# The Debye temperature, elastic constant C11 and volume per atom of crystals of space group P-4m2 from calculation

The table lists the calculated Debye temperature, elastic constant C11 and volume per atom of 8 crystals of space group P-4m2, obtained with PET-OMat-S in UPET 0.3.1.

| crystal | elastic Debye temperature (K) | C11 (GPa) | volume per atom (Å³) |
|---|---|---|---|
| HfGe2Sn | 112.76 | 65.84 | 29.7 |
| Al2AsP | 444.11 | 139.35 | 22.2 |
| ScIn5N6 | 386.77 | 211.24 | 15.9 |
| HfVRu2O8 | 376.80 | 283.76 | 12.6 |
| Co4Ni3W | 449.81 | 288.49 | 11.4 |
| Nb2Co3Ru3 | 440.04 | 302.07 | 13.6 |
| Hf4TiSi2GeO16 | 519.34 | 371.33 | 11.5 |
| B2PN | 1249.94 | 475.32 | 8.8 |

- In general, the elastic constant C11 is higher for crystals whose Debye temperature is higher.
- Al2AsP runs against this tendency: its Debye temperature is higher than that of HfVRu2O8 (444.11 K vs. 376.80 K), but its elastic constant C11 is lower (139.35 GPa vs. 283.76 GPa).
- The Debye temperature ranges from 112.76 K for HfGe2Sn to 1249.94 K for B2PN.